We list 12 films that contain gallium in the table below. Each row shows the minimum direct gap and ionisation energy of one crystal. These values were computed with MS2 in GPAW. The crystal structures had been relaxed beforehand with a different method, PBE.

```
crystal          crystal structure    film  minimum direct gap (eV)  ionisation energy (eV)
SrGa2H2(11-20)               P-3m1   4.4 Å                     0.49                   3.501
GaInSbAs(11-20)               P3m1   8.7 Å                     1.14                   5.048
Ga4As3P(010)                    Cm  10.1 Å                     1.24                   5.233
GaAs(110)              zinc blende   4.1 Å                     1.91                   5.418
Al2GaAs2P(010)                  Cm  10.0 Å                     1.43                   5.598
NaGaSe2(101)                I4/mcm   9.9 Å                     2.44                   5.600
GaP(110)               zinc blende   7.8 Å                     2.18                   5.652
GaN(10-10)                wurtzite  11.2 Å                     1.61                   5.776
Al2GaP3(11-20)                P3m1   7.8 Å                     1.82                   5.948
GaAlP2(11-20)                 P3m1   7.8 Å                     2.22                   5.975
LiGaSe2(11-20)                 R3m   4.1 Å                     3.04                   6.523
GaPO4(100)                     I-4  10.0 Å                     3.44                   8.585
```

The table shows a tendency. The ionisation energy mostly grows with the minimum direct gap. NaGaSe2(101) and Al2GaP3(11-20) go against this tendency. The minimum direct gap of NaGaSe2(101) is larger, at 2.44 eV against 1.82 eV. Yet its ionisation energy is lower, at 5.600 eV against 5.948 eV.

The minimum direct gap ranges from 0.49 eV for SrGa2H2(11-20) to 3.44 eV for GaPO4(100). Of the crystals in the table, 4 contain arsenic. For these, the minimum direct gap averages 1.43 eV. For the rest, it averages 2.16 eV.